Volume per atom and density across crystals of space group Pm-3m

The table lists the volume per atom and density of 10 crystals of space group Pm-3m, calculated with PBE in the unnamed plane-wave code. The mean atomic mass is not a calculated result but follows from the formula.

\begin{tabular}{lrrr}
\hline
crystal & mean atomic mass (u) & volume per atom (Å³) & density (g/cm³) \\
\hline
AlH4 & 6.20 & 7.77 & 1.33 \\
TiTa3N4 & 80.84 & 10.50 & 12.79 \\
Mn3SiN & 41.38 & 10.29 & 6.68 \\
ZnSe7 & 77.27 & 21.86 & 5.87 \\
Pt6IrGe & 179.42 & 17.83 & 16.71 \\
B6Br & 20.68 & 9.42 & 3.65 \\
Mo2C3 & 45.59 & 12.68 & 5.97 \\
Cs5O3 & 89.07 & 35.52 & 4.16 \\
Al3P5 & 29.48 & 16.07 & 3.05 \\
Ba2W3 & 165.24 & 26.81 & 10.23 \\
\hline
\end{tabular}

Crystals with a higher mean atomic mass mostly have a higher density. Cs5O3 runs against this: its mean atomic mass is higher than that of Mn3SiN (89.07 u against 41.38 u), but its density is lower (4.16 g/cm³ against 6.68 g/cm³).

Despite heavier atoms, Cs5O3 has the lower density. Each atom occupies 35.52 Å³ against 10.29 Å³ for Mn3SiN, and since density is mean atomic mass over volume per atom, the larger volume explains the result. Pt6IrGe has the highest density in the table (16.71 g/cm³), and AlH4 has the lowest (1.33 g/cm³).